## Calculated density of states near the Fermi level and net spin moment per atom of films with (001) faces that contain nickel

Calculations with PBEsol, carried out in FLEUR, provide the density of states near the Fermi level and net spin moment per atom of the 8 films with (001) faces that contain nickel listed in the table below. The calculations were performed on crystal structures that had first been relaxed with PBE.

```
crystal	crystal structure	film	DOS within 0.2 eV of the Fermi level (states/eV per atom)	net moment per atom (μB)
Ni(001)	fcc	7.0 Å	1.9	0.685
NiRh2(001)	–	12 Å, Ni at the surface	1.7	0.335
Fe2Ni3(001)	–	13 Å, Ni at the surface	1.0	1.499
Fe2Ni2Pt(001)	–	13 Å, Pt at the surface	1.0	1.482
Fe2Ni(001)	I4/mmm	22.2 Å	0.9	1.952
NiO(001)	–	8 Å, Ni at the surface	0.7	0.830
ZnNiO2(001)	–	8 Å, Zn at the surface	0.2	0.462
MgNiO2(001)	–	8 Å, Mg at the surface	0.2	0.463
```

For the crystals considered here, the net spin moment per atom and the density of states near the Fermi level vary largely independently of each other. The mean density of states near the Fermi level is 0.4 states/eV per atom for the 3 crystals that contain oxygen and 1.3 states/eV per atom for those that do not.